Here we look at 12 films that contain zinc. For each one, the table gives the electron affinity and ionisation energy, calculated with PBEsol+D3(BJ) using SIESTA. The atomic positions and cell shapes come from an earlier relaxation with PBEsol.

```
crystal,crystal structure,film,electron affinity (eV),ionisation energy (eV)
K4ZnAs2(11-20),R-3m,8.5 Å,2.015,2.31
Mg3ZnO4(010),C2/m,7.5 Å,2.909,4.33
ZnSiCS(11-20),R3m,8.2 Å,4.006,4.72
Zn3Hg3Te2Se4(100),–,"11 Å, Te at the surface",4.126,4.79
ZnCdTe2(11-20),R3m,6.6 Å,3.594,5.27
MgZnCd3Te5(11-20),R3m,6.8 Å,3.392,5.28
ZnHgSe2(100),–,"11 Å, Se at the surface",4.321,5.41
Zn3Hg3Se4S2(100),–,"11 Å, S at the surface",4.356,5.53
ZnCd3Se4(010),Cm,4.2 Å,3.345,5.91
Zn4HgS5(11-20),R3m,5.8 Å,3.667,5.97
InGaZnO4(11-20),R3m,8.3 Å,4.639,6.13
ZnSnO3(0001),R-3,18.7 Å,4.993,6.81
```

Among these crystals, the electron affinity is largest for ZnSnO3(0001), where it reaches 4.993 eV. It is smallest for K4ZnAs2(11-20), at 2.015 eV. There is a tendency in the table: where the ionisation energy is higher, the electron affinity is usually larger as well. It is a tendency, not a strict law, so some crystals may not follow it. We can see an exception when we compare ZnCd3Se4(010) with Zn3Hg3Te2Se4(100). ZnCd3Se4(010) has the higher ionisation energy (5.91 eV against 4.79 eV), and yet its electron affinity of 3.345 eV is smaller than the 4.126 eV of Zn3Hg3Te2Se4(100).